**Calculated density of states near the Fermi level, formation energy and mean nearest-neighbour distance of crystals of space group Pmm2 that contain silicon**

The following table gives the density of states near the Fermi level, formation energy and mean nearest-neighbour distance of 11 crystals of space group Pmm2 that contain silicon. Every value in it was calculated with r2SCAN in the unnamed plane-wave code. Calculations of this kind leave open whether each of these crystals can be made. A few exist only on paper.

```
crystal     DOS within 0.2 eV of the Fermi level (states/eV per atom)  formation energy (eV/atom)  mean nearest-neighbour distance (Å)
WMoSiC                                                            0.4                       0.039                                2.284
Zn3Ag3Si2                                                         0.3                       0.240                                2.717
ZnAg6Si                                                           0.2                       0.094                                2.760
ZrTiV2Si4                                                         0.5                      −0.419                                2.515
Ta2SiC                                                            0.5                      −0.203                                2.357
Ti2NbWSi4                                                         0.5                      −0.305                                2.613
NbWSiC                                                            0.4                      −0.060                                2.311
Ta2NbWSi4                                                         0.4                      −0.208                                2.582
ZrWMo2Si4                                                         0.5                      −0.182                                2.534
Hf2TiTaSi4                                                        0.5                      −0.392                                2.649
Ti2NbMoSi4                                                        0.5                      −0.351                                2.613
```

I find the highest formation energy for Zn3Ag3Si2, at 0.240 eV/atom, and the lowest for ZrTiV2Si4, at −0.419 eV/atom. If I compare two crystals from the table, the one with the higher formation energy more often than not has the lower density of states near the Fermi level. Not every pair fits. For ZrWMo2Si4 and Ta2NbWSi4 the formation energy is −0.182 eV/atom and −0.208 eV/atom, the density of states near the Fermi level 0.5 states/eV per atom and 0.4 states/eV per atom, so ZrWMo2Si4 has the higher density of states near the Fermi level in spite of its higher formation energy.